The table reports band gaps for 12 crystals that contain aluminium. These values were not measured but calculated, with HSE06@PBE in GPAW 26.7.0. The crystal structures had previously been relaxed with PBE. Unlike the other quantities, the mean atomic mass was not calculated but derived from the formula.

```json
[
  {"crystal": "TaAlO4", "structure": "C2/m", "mean atomic mass (u)": 45, "band gap (eV)": 5.97},
  {"crystal": "Al2Ga2SbAs3", "structure": "Fmm2", "mean atomic mass (u)": 67, "band gap (eV)": 1.15},
  {"crystal": "Al2Ga6P7N", "structure": "Pm", "mean atomic mass (u)": 44, "band gap (eV)": 1.45},
  {"crystal": "YAl5N6", "structure": "C2/m", "mean atomic mass (u)": 26, "band gap (eV)": 3.15},
  {"crystal": "Al3In2As3P2", "structure": "Cm", "mean atomic mass (u)": 60, "band gap (eV)": 1.79},
  {"crystal": "Al2Ga2Sb3As", "structure": "Pm", "mean atomic mass (u)": 79, "band gap (eV)": 0.83},
  {"crystal": "ZnAl2O4", "structure": "spinel", "mean atomic mass (u)": 26, "band gap (eV)": 5.68},
  {"crystal": "YAlGa4N6", "structure": "P3m1", "mean atomic mass (u)": 40, "band gap (eV)": 2.89},
  {"crystal": "Al7GaN8", "structure": "P3m1", "mean atomic mass (u)": 23, "band gap (eV)": 4.70},
  {"crystal": "NaAlO2", "structure": "Fd-3m", "mean atomic mass (u)": 20, "band gap (eV)": 2.88},
  {"crystal": "LuAlGa2S6", "structure": "R3", "mean atomic mass (u)": 53, "band gap (eV)": 1.91},
  {"crystal": "Al3Ga3AsP5", "structure": "P1", "mean atomic mass (u)": 43, "band gap (eV)": 2.23}
]
```

The largest band gap in the table is found for TaAlO4 (5.97 eV), and the smallest band gap for Al2Ga2Sb3As (0.83 eV). In most cases, the mean atomic mass is lower where the band gap is larger. One deviation is seen for TaAlO4 compared with NaAlO2: the band gap is larger for TaAlO4 (5.97 eV) than for NaAlO2 (2.88 eV), whereas the mean atomic mass of TaAlO4 (45 u) is higher than that of NaAlO2 (20 u). For the remaining crystals the mean band gap is 2.23 eV, whereas for the 3 crystals that contain oxygen it is 4.84 eV.